Values of mean nearest-neighbour distance, minimum optical phonon frequency and formation energy across crystals that contain titanium

This table holds the mean nearest-neighbour distance, minimum optical phonon frequency and formation energy for 9 crystals that contain titanium. None of it is measured: the numbers were computed with SevenNet-0, using SevenNet.

```
crystal     structure  mean nearest-neighbour distance (Å)  min. optical phonon at Γ (cm⁻¹)  formation energy (eV/atom)
ZrTiInN         P-6m2                               2.3902                             50.9                       −1.10
Sr2HfTiO6        P4/m                               2.1339                           −249.2                       −3.29
CaTi2SnO6       Fm-3m                               2.1226                           −189.3                       −2.67
LaMgTiO4         I4mm                               1.9286                           −279.9                       −2.63
Ti2NiSe2S2       C2/m                               2.4408                             82.5                       −1.07
HfTi2Ge3O9       P4mm                               1.9666                           −168.1                       −2.26
SrTiAl2O6         R32                               1.9110                           −310.4                       −2.84
TiPdRu2Si2      P-6m2                               2.4978                            −96.3                       −0.50
Ca2TiSnO6       Fm-3m                               2.1268                           −217.6                       −2.62
```

Where the formation energy is higher, the minimum optical phonon frequency is usually higher too. Take LaMgTiO4 (formation energy −2.63 eV/atom, minimum optical phonon frequency −279.9 cm⁻¹) and Sr2HfTiO6 (formation energy −3.29 eV/atom, minimum optical phonon frequency −249.2 cm⁻¹). The first has the higher formation energy, but its minimum optical phonon frequency is lower, which goes against the trend.

Averaged over the 6 crystals that contain oxygen, the minimum optical phonon frequency is −235.8 cm⁻¹, compared with 12.4 cm⁻¹ for the remaining ones. No crystal in the table has a minimum optical phonon frequency above that of Ti2NiSe2S2 (82.5 cm⁻¹) or below that of SrTiAl2O6 (−310.4 cm⁻¹).

Read the minus signs in the frequency column as imaginary frequencies. A structure that shows one is not stable in this form, however reasonable it looks otherwise.